Defect formation energy, outward shift of the neighbours and maximum shift of a host atom computed for point defects in crystals that contain cobalt

For 18 point defects in crystals that contain cobalt, the table reports the defect formation energy, outward shift of the neighbours and maximum shift of a host atom, computed at the MACE-MPA-0 level in MACE 0.3.16.

```json
[
  {"crystal": "CoCu6Pt", "crystal structure": "P4/mmm", "defect": "Cu-on-Pt antisite, cell of 32 atoms", "defect formation energy (eV)": 0.5, "mean outward shift of neighbours (Å)": -0.033, "max. shift of a host atom (Å)": 0.037},
  {"crystal": "Co3RuSi4", "crystal structure": "R3", "defect": "Co-on-Ru antisite, cell of 32 atoms", "defect formation energy (eV)": 0.2, "mean outward shift of neighbours (Å)": -0.040, "max. shift of a host atom (Å)": 0.061},
  {"crystal": "CoSbS", "crystal structure": "P2_13", "defect": "S-on-Sb antisite, cell of 24 atoms", "defect formation energy (eV)": 0.8, "mean outward shift of neighbours (Å)": -0.180, "max. shift of a host atom (Å)": 0.209},
  {"crystal": "Ti3Co20B6", "crystal structure": "Fm-3m", "defect": "B-on-Co antisite (14-fold site), cell of 29 atoms", "defect formation energy (eV)": 1.2, "mean outward shift of neighbours (Å)": -0.052, "max. shift of a host atom (Å)": 0.162},
  {"crystal": "CrFeCoSi", "crystal structure": "F-43m", "defect": "Co vacancy, cell of 31 atoms", "defect formation energy (eV)": 1.5, "mean outward shift of neighbours (Å)": -0.133, "max. shift of a host atom (Å)": 0.283},
  {"crystal": "TiAl2Co3", "crystal structure": "Pmma", "defect": "Co-on-Al antisite (site 2 of 2), cell of 24 atoms", "defect formation energy (eV)": 1.7, "mean outward shift of neighbours (Å)": -0.002, "max. shift of a host atom (Å)": 0.065},
  {"crystal": "NbCo4W", "crystal structure": "F-43m", "defect": "W-on-Nb antisite, cell of 24 atoms", "defect formation energy (eV)": 0.5, "mean outward shift of neighbours (Å)": -0.029, "max. shift of a host atom (Å)": 0.080},
  {"crystal": "CoPtSi4", "crystal structure": "R-3m", "defect": "Co-on-Pt antisite, cell of 24 atoms", "defect formation energy (eV)": 0.2, "mean outward shift of neighbours (Å)": -0.126, "max. shift of a host atom (Å)": 0.136},
  {"crystal": "Co3NiSi8", "crystal structure": "Pm-3m", "defect": "Ni-on-Co antisite, cell of 24 atoms", "defect formation energy (eV)": 0.3, "mean outward shift of neighbours (Å)": 0.032, "max. shift of a host atom (Å)": 0.032},
  {"crystal": "CoNi3Si8", "crystal structure": "Pmmm", "defect": "Si vacancy (next to 2 Co, 2 Ni and 6 Si), cell of 23 atoms", "defect formation energy (eV)": 1.3, "mean outward shift of neighbours (Å)": -0.013, "max. shift of a host atom (Å)": 0.085},
  {"crystal": "CoNi", "crystal structure": "R-3m", "defect": "Co-on-Ni antisite, cell of 32 atoms", "defect formation energy (eV)": -0.1, "mean outward shift of neighbours (Å)": -0.005, "max. shift of a host atom (Å)": 0.006},
  {"crystal": "Mn2Co21B6", "crystal structure": "Fm-3m", "defect": "Mn-on-Co antisite (14-fold site), cell of 29 atoms", "defect formation energy (eV)": 0.0, "mean outward shift of neighbours (Å)": 0.043, "max. shift of a host atom (Å)": 0.043},
  {"crystal": "Al4Co3Ir", "crystal structure": "P4/mmm", "defect": "Ir vacancy, cell of 31 atoms", "defect formation energy (eV)": 2.0, "mean outward shift of neighbours (Å)": -0.097, "max. shift of a host atom (Å)": 0.097},
  {"crystal": "AlCoNiRu", "crystal structure": "F-43m", "defect": "Al vacancy, cell of 31 atoms", "defect formation energy (eV)": 3.1, "mean outward shift of neighbours (Å)": -0.141, "max. shift of a host atom (Å)": 0.223},
  {"crystal": "HfCo4Mo", "crystal structure": "F-43m", "defect": "Mo-on-Co antisite, cell of 24 atoms", "defect formation energy (eV)": 0.6, "mean outward shift of neighbours (Å)": 0.035, "max. shift of a host atom (Å)": 0.118},
  {"crystal": "Al4CoCu", "crystal structure": "P4/mmm", "defect": "Cu vacancy, cell of 23 atoms", "defect formation energy (eV)": 0.6, "mean outward shift of neighbours (Å)": -0.055, "max. shift of a host atom (Å)": 0.090},
  {"crystal": "Al10Co3PtRh", "crystal structure": "Pm", "defect": "Al vacancy (site 6 of 10), cell of 29 atoms", "defect formation energy (eV)": 1.9, "mean outward shift of neighbours (Å)": -0.071, "max. shift of a host atom (Å)": 0.362},
  {"crystal": "Al4CoNiRu2", "crystal structure": "R-3m", "defect": "Al vacancy (8-fold site), cell of 31 atoms", "defect formation energy (eV)": 3.2, "mean outward shift of neighbours (Å)": -0.036, "max. shift of a host atom (Å)": 0.081}
]
```

The outward shift of the neighbours and the maximum shift of a host atom broadly move in opposite directions: where the outward shift of the neighbours is larger, the maximum shift of a host atom is usually smaller. The tendency does not hold for the Mo-on-Co antisite in HfCo4Mo and the Co-on-Ru antisite in Co3RuSi4. Although the outward shift of the neighbours of the Mo-on-Co antisite in HfCo4Mo is larger (0.035 Å compared with −0.040 Å), its maximum shift of a host atom, 0.118 Å, is larger than that of the Co-on-Ru antisite in Co3RuSi4, 0.061 Å.